Below, 9 palladium-doped crystals are compared by their substitution energy, distance to the site's neighbours and change in volume per atom, each calculated with SevenNet-l3i5 as implemented in SevenNet.

```
crystal     crystal structure                                                                defect  substitution energy (eV)  mean distance to neighbours (Å)  change in volume (%)
Au                        fcc                                            Pd-doped, cell of 27 atoms                     −0.28                           2.9267                 −0.64
Ta6AgAu                  Pm-3                                            Pd-doped, cell of 32 atoms                     −1.59                           2.9028                 −0.33
CaCoAgAs2               I-4m2                                            Pd-doped, cell of 30 atoms                     −1.37                           2.7992                  1.11
Pt2Rh               CdI2 type  Pd-doped, +1.5% biaxial strain in the (0001) plane, cell of 27 atoms                      0.00                           2.7968                  0.00
Li2AgSn                 F-43m                                            Pd-doped, cell of 32 atoms                     −0.91                           2.7763                 −1.04
PtIr7                    Cmmm                                            Pd-doped, cell of 32 atoms                      0.16                           2.7512                 −0.13
CdCu2SnTe4              I-42m                                            Pd-doped, cell of 32 atoms                     −0.23                           2.6351                  0.08
InAs              zinc blende                                            Pd-doped, cell of 32 atoms                      0.57                           2.4714                 −1.87
Hf3N4                   I-43d                                            Pd-doped, cell of 28 atoms                      6.58                           2.4175                  0.43
```

At one end of the range sits Pd-doped Au, with a distance to the site's neighbours of 2.9267 Å. At the other end is Pd-doped Hf3N4, with 2.4175 Å. The substitution energy and the distance to the site's neighbours tend to run counter to each other, with a higher substitution energy generally accompanied by a smaller distance to the site's neighbours. Pd-doped Au does not fit this tendency: its substitution energy is higher than that of Pd-doped CaCoAgAs2 (−0.28 eV against −1.37 eV), yet its distance to the site's neighbours is larger (2.9267 Å against 2.7992 Å). Taken as a group, the 3 crystals that contain silver show a mean distance to the site's neighbours of 2.8261 Å. For the remaining crystals the mean is 2.6665 Å. All defects considered here are neutral. Their energies are for atoms exchanged with the pure elements.